**Calculated density and elastic constant C44 for elemental crystals**

Below are density and elastic constant C44 for 9 elemental crystals. All values come from r2SCAN+D4 calculations run in VASP.

| crystal | structure | density (g/cm³) | C44 (GPa) |
|---|---|---|---|
| Ca | fcc | 1.6 | 18.5 |
| K | bcc | 0.9 | 2.7 |
| Mg | fcc | 1.8 | 29.9 |
| Bi | Pm-3m | 10.2 | 7.5 |
| Ba | bcc | 3.5 | 9.5 |
| Al | fcc | 2.9 | 53.6 |
| As | Pm-3m | 6.4 | 32.2 |
| Sb | Pm-3m | 7.0 | 13.3 |
| Si | Pm-3m | 2.9 | 18.0 |

Knowing the density of a crystal in this table says little about its elastic constant C44. At 10.2 g/cm³, the density of Bi is the highest in the table. At 0.9 g/cm³, that of K is the lowest.